**Calculated density of states near the Fermi level, degree of spin polarisation near the Fermi level, lattice parameter a and net spin moment per atom of crystals of space group P4/mmm that contain nickel**

Listed: density of states near the Fermi level, degree of spin polarisation near the Fermi level, lattice parameter a and net spin moment per atom of 6 crystals of space group P4/mmm that contain nickel, computed with r2SCAN in GPAW.

```
crystal	DOS within 0.2 eV of the Fermi level (states/eV per atom)	degree of spin polarisation (%)	a (Å)	net moment per atom (μB)
Fe3Co2Ni	0.8	65.28	2.87	2.247
NbCo2Ni	0.3	77.27	3.66	0.218
Fe4Co5Ni	0.5	46.62	2.84	2.129
Mn2Ni5Pt	0.5	21.28	3.64	1.369
FeNi	0.6	56.02	2.52	1.766
CaNiO2	0.5	56.33	3.76	0.133
```

Of all entries, CaNiO2 has the largest lattice parameter a (3.76 Å) and FeNi the smallest (2.52 Å). A larger net spin moment per atom mostly goes with a smaller lattice parameter a here. The trend is not followed by Fe3Co2Ni and FeNi. The net spin moment per atom of Fe3Co2Ni is larger (2.247 μB, against 1.766 μB for FeNi), while the lattice parameter a of Fe3Co2Ni, at 2.87 Å, is larger than the 2.52 Å of FeNi. A mean lattice parameter a of 2.74 Å is found for the 3 crystals that contain iron, against 3.69 Å for the rest.